For 8 crystals of space group P-43m that contain nitrogen, the lattice parameter a and density were calculated with AM05. The calculations were performed with VASP, and the results are collected in the table. The mean atomic mass is not a calculated quantity. It follows directly from the chemical formula.

```
crystal  a (Å)  mean atomic mass (u)  density (g/cm³)
ScAl3N4  4.500                  22.7             3.32
GaIn3N4  4.865                  58.8             6.78
GaSb3N4  5.080                  61.4             6.22
ScGa3N4  4.587                  38.8             5.34
Y3GaN4   5.051                  49.1             5.06
Sc3GaN4  4.767                  32.6             3.99
GaAl3N4  4.406                  25.8             4.01
ScB3N4   3.954                  16.7             3.58
```

The lattice parameter a ranges from 3.954 Å for ScB3N4 to 5.080 Å for GaSb3N4. Where the lattice parameter a is larger, the mean atomic mass is mostly higher too.

This trend is not followed by ScAl3N4 and GaAl3N4. For ScAl3N4, the lattice parameter a is 4.500 Å and the mean atomic mass is 22.7 u, while for GaAl3N4 they are 4.406 Å and 25.8 u. Thus the lattice parameter a of ScAl3N4 is larger, but its mean atomic mass is lower. The lattice parameter a increases steadily in the series ScB3N4 3.954 Å, ScAl3N4 4.500 Å, ScGa3N4 4.587 Å, where a single element is replaced by successively heavier members of its group.